Calculated volume per atom and density of states near the Fermi level of crystals that contain zinc

Calculated values of volume per atom and density of states near the Fermi level are given below for 14 crystals that contain zinc. All were obtained with PBEsol using the unnamed code.

| crystal | structure | volume per atom (Å³) | DOS within 0.2 eV of the Fermi level (states/eV per atom) |
|---|---|---|---|
| Zn2Cu3O5 | R-3m | 9.4 | 0.586 |
| ZnFeCo2 | Heusler | 11.0 | 0.727 |
| Zn3FeNi3Ge | P4mm | 12.1 | 0.688 |
| Zn5Au | P-62m | 14.3 | 0.167 |
| Ti2ZnPd | P4/mmm | 15.1 | 1.043 |
| Zn2AgAu | Heusler | 15.2 | 0.235 |
| Zn3Pt3Ge2 | Pm | 15.6 | 0.321 |
| HfZn3Ga3 | R-3m | 17.4 | 0.275 |
| ZnCd | CsCl type | 17.9 | 0.365 |
| ZnCu2PbS4 | I-4 | 20.2 | 0.286 |
| Zn4As2S | P3m1 | 22.6 | 0.096 |
| ZnCu2PbSe4 | I-4 | 23.4 | 0.316 |
| La2ZnSi | Amm2 | 25.3 | 0.844 |
| TiZnTe4 | P2/m | 27.1 | 0.433 |

No clear relation between the density of states near the Fermi level and the volume per atom is apparent in this table.